**Crystals that contain potassium and their elastic constant C33, formation energy and shear modulus**

In this section we compare 7 crystals that contain potassium. With MACE-MPA-0 in MACE, we calculate their elastic constant C33, formation energy and shear modulus, which the table lists.

| crystal | C33 (GPa) | formation energy (eV/atom) | shear modulus (GPa) |
|---|---|---|---|
| KLaHf2O6 (P4/mmm) | 342.95 | −3.4521 | 90 |
| KNi2Hg9 (P6/mmm) | 33.29 | 0.0327 | 8 |
| K2La2Si3O10 (I4/mmm) | 150.59 | −2.8261 | 73 |
| KZn4SbO3 (P-6m2) | 62.63 | −1.0402 | 25 |
| K2Si2O5 (I4_1/a) | 93.89 | −2.6784 | 26 |
| KYHf2O6 (P4/mmm) | 356.44 | −3.3337 | 84 |
| KGa9Co2 (P6/mmm) | 81.78 | −0.2421 | 30 |

- Crystals with a higher formation energy tend to have a lower elastic constant C33.
- Compared with KLaHf2O6, KYHf2O6 goes against the trend. It has a higher formation energy, −3.3337 eV/atom instead of −3.4521 eV/atom, and still its elastic constant C33 of 356.44 GPa is higher than the 342.95 GPa of KLaHf2O6.
- The highest formation energy we find is that of KNi2Hg9, 0.0327 eV/atom, and the lowest formation energy is that of KLaHf2O6, −3.4521 eV/atom.